# Comparison of maximum gap near the Fermi level, defect formation energy and outward shift of the neighbours across point defects in crystals that contain zinc

Listed below are the maximum gap near the Fermi level, defect formation energy and outward shift of the neighbours of 9 point defects in crystals that contain zinc. None of the values is taken from experiment: each was calculated with PBE, with VASP 6.6.1 used for the runs.

```
crystal     crystal structure                                                               defect  max. gap near the Fermi level (eV)  defect formation energy (eV)  mean outward shift of neighbours (Å)
ZnTe                    I-4m2  Zn vacancy, −1% biaxial strain in the (001) plane, cell of 31 atoms                                 1.2                         1.096                                 -0.18
Zn2SiGeN4                  Pc                                  Si-on-Ge antisite, cell of 32 atoms                                 2.6                        -2.282                                 -0.10
Na2MnZnSb2              P-4m2                                         Zn vacancy, cell of 23 atoms                                 0.3                         1.293                                 -0.06
MgZnO2                   P3m1                    Mg-on-Zn antisite (site 2 of 4), cell of 48 atoms                                 1.6                        -2.481                                 -0.02
MgZn2O3                Cmc2_1                                  Zn-on-Mg antisite, cell of 24 atoms                                 1.2                         2.444                                  0.02
ZnIn2S4                spinel                                          S vacancy, cell of 27 atoms                                 0.7                         2.161                                  0.03
MgZnGa4O8               F-43m                                         Ga vacancy, cell of 27 atoms                                 2.1                         8.726                                  0.20
ZnO                  P4_2/mnm                                         Zn vacancy, cell of 31 atoms                                 1.0                         5.155                                  0.23
Ba2ZnHgO4              P4/mmm  Hg vacancy, +2% biaxial strain in the (001) plane, cell of 31 atoms                                 1.0                         1.522                                  0.45
```

The defect formation energy and the outward shift of the neighbours are seen to rise together in most cases, so that crystals with a higher defect formation energy tend to show a larger outward shift of the neighbours. An exception to this is found in the Zn vacancy in ZnTe and the Mg-on-Zn antisite in MgZnO2. The defect formation energy of the Zn vacancy in ZnTe is higher (1.096 eV against -2.481 eV), yet its outward shift of the neighbours is smaller, at -0.18 Å compared with -0.02 Å. Another case of this kind is found when the Zn-on-Mg antisite in MgZn2O3 is compared with the Hg vacancy in Ba2ZnHgO4. The higher defect formation energy belongs to the Zn-on-Mg antisite in MgZn2O3 (2.444 eV versus 1.522 eV), but an outward shift of the neighbours of 0.02 Å is obtained for it, which is smaller than the 0.45 Å of the Hg vacancy in Ba2ZnHgO4. The outward shift of the neighbours ranges from -0.18 Å for the Zn vacancy in ZnTe to 0.45 Å for the Hg vacancy in Ba2ZnHgO4. The 5 crystals that contain oxygen have a mean outward shift of the neighbours of 0.18 Å, whereas the mean for the others is -0.08 Å.

Neutral defects are considered, and the energies are referred to the pure elements as the source and sink of atoms.